Here 12 antimony-doped crystals that contain carbon are compared by their density of states near the Fermi level and distance to the site's neighbours, each value calculated with PBE as implemented in VASP.

```json
[
  {"crystal": "Ti2SnC", "crystal structure": "P6_3/mmc", "defect": "Sb-doped, cell of 32 atoms", "DOS within 0.4 eV of the Fermi level (states/eV per atom)": 0.51, "mean distance to neighbours (Å)": 3.0691},
  {"crystal": "TaAlSiC", "crystal structure": "R3m", "defect": "Sb-doped, cell of 28 atoms", "DOS within 0.4 eV of the Fermi level (states/eV per atom)": 0.28, "mean distance to neighbours (Å)": 3.0081},
  {"crystal": "Si6GeC", "crystal structure": "P3m1", "defect": "Sb-doped, cell of 32 atoms", "DOS within 0.4 eV of the Fermi level (states/eV per atom)": 0.12, "mean distance to neighbours (Å)": 2.5689},
  {"crystal": "Si4GeC3", "crystal structure": "P-43m", "defect": "Sb-doped, cell of 32 atoms", "DOS within 0.4 eV of the Fermi level (states/eV per atom)": 0.07, "mean distance to neighbours (Å)": 2.4978},
  {"crystal": "Si2GeC", "crystal structure": "R3m", "defect": "Sb-doped, cell of 32 atoms", "DOS within 0.4 eV of the Fermi level (states/eV per atom)": 0.17, "mean distance to neighbours (Å)": 2.3230},
  {"crystal": "NbMoCN", "crystal structure": "R3m", "defect": "Sb-doped, cell of 28 atoms", "DOS within 0.4 eV of the Fermi level (states/eV per atom)": 0.34, "mean distance to neighbours (Å)": 2.2431},
  {"crystal": "TiTaCN", "crystal structure": "P4/mmm", "defect": "Sb-doped, cell of 32 atoms", "DOS within 0.4 eV of the Fermi level (states/eV per atom)": 0.33, "mean distance to neighbours (Å)": 2.2356},
  {"crystal": "Si3Ge2Sn2C3", "crystal structure": "P3m1", "defect": "Sb-doped, cell of 30 atoms", "DOS within 0.4 eV of the Fermi level (states/eV per atom)": 0.17, "mean distance to neighbours (Å)": 2.2255},
  {"crystal": "TaPC2", "crystal structure": "–", "defect": "Sb-doped, sheet, cell of 32 atoms", "DOS within 0.4 eV of the Fermi level (states/eV per atom)": 0.28, "mean distance to neighbours (Å)": 2.1850},
  {"crystal": "NbSiC2", "crystal structure": "P3m1", "defect": "Sb-doped, cell of 36 atoms", "DOS within 0.4 eV of the Fermi level (states/eV per atom)": 0.37, "mean distance to neighbours (Å)": 2.1697},
  {"crystal": "TaSiC2", "crystal structure": "P3m1", "defect": "Sb-doped, cell of 32 atoms", "DOS within 0.4 eV of the Fermi level (states/eV per atom)": 0.31, "mean distance to neighbours (Å)": 2.1056},
  {"crystal": "Mo2Si3C5", "crystal structure": "R3m", "defect": "Sb-doped, cell of 40 atoms", "DOS within 0.4 eV of the Fermi level (states/eV per atom)": 0.34, "mean distance to neighbours (Å)": 2.0896}
]
```

No clear connection between distance to the site's neighbours and density of states near the Fermi level can be read from these values. Of all entries, Sb-doped Ti2SnC shows the highest density of states near the Fermi level (0.51 states/eV per atom), while Sb-doped Si4GeC3 shows the lowest (0.07 states/eV per atom).